The table lists the calculated substitution energy and density of states near the Fermi level of 9 point defects in crystals that contain germanium. All values were obtained with PBEsol in VASP 6.6.1.

| crystal | crystal structure | defect | substitution energy (eV) | DOS within 0.4 eV of the Fermi level (states/eV per atom) |
|---|---|---|---|---|
| Si7Ge | R3 | C-doped, cell of 32 atoms | 0.92 | 0.160 |
| Si2GeSn | P-6m2 | Bi-doped, cell of 32 atoms | 0.91 | 0.175 |
| Si2GeC | P-4m2 | Bi-doped, cell of 32 atoms | 2.05 | 0.262 |
| TiVSiGe | Pm | Zn-doped, −0.8% biaxial strain in the (010) plane, cell of 24 atoms | 0.34 | 0.692 |
| Ni4SiGe | Pmn2_1 | Bi-doped, cell of 24 atoms | 3.12 | 0.498 |
| NbGeSb | P4/nmm | Pb-doped, cell of 24 atoms | 0.89 | 0.271 |
| TaGe2 | P6_222 | Al-doped, cell of 27 atoms | -0.24 | 0.317 |
| SiGe2Sn | R3m | Al-doped, cell of 28 atoms | -0.04 | 0.122 |
| Pt2SiGe | Pmc2_1 | Cu-doped, cell of 32 atoms | 1.27 | 0.274 |

Of the crystals listed, Bi-doped Ni4SiGe has the highest substitution energy (3.12 eV) and Al-doped TaGe2 the lowest substitution energy (-0.24 eV). Within this set, the substitution energies and densities of states near the Fermi level show no evident correlation. The defects are neutral, and their energies refer to atoms exchanged with the pure elements.